### Calculated density, minimum optical phonon frequency and maximum zone-centre phonon frequency without LO shift of crystals that contain lutetium

The values in the table below are the density, minimum optical phonon frequency and maximum zone-centre phonon frequency without LO shift of 8 crystals that contain lutetium, calculated with PBEsol using the unnamed code.

```
crystal             density (g/cm³)  min. optical phonon at Γ (cm⁻¹)  max. phonon at Γ, no LO shift (cm⁻¹)
LuAl2GaO6 (P4/mmm)              6.7                           −385.3                                   842
La2LuAlO6 (P4/mmm)              7.5                           −261.1                                   816
LuYO3 (R-3c)                    7.5                           −198.4                                   652
LaLuIn2O6 (R32)                 7.9                           −166.3                                   631
Lu2Cl3F3 (P-6m2)                6.7                           −143.7                                   392
LaLuO3 (R-3c)                   8.3                           −117.1                                   654
Lu2O3 (C2/m)                   10.4                             46.3                                   627
LuYTa2O8 (C2)                   8.8                            107.4                                   807
```

The density and the minimum optical phonon frequency broadly go together here, so that a higher density usually comes with a higher minimum optical phonon frequency. Not every pair fits, though. La2LuAlO6 has a density of 7.5 g/cm³ and Lu2Cl3F3 one of 6.7 g/cm³, so La2LuAlO6 is the one with the higher density, and still its minimum optical phonon frequency of −261.1 cm⁻¹ is lower than the −143.7 cm⁻¹ of Lu2Cl3F3. Negative values in the phonon table are imaginary frequencies rather than real ones. Wherever they turn up, the structure cannot be stable in this form.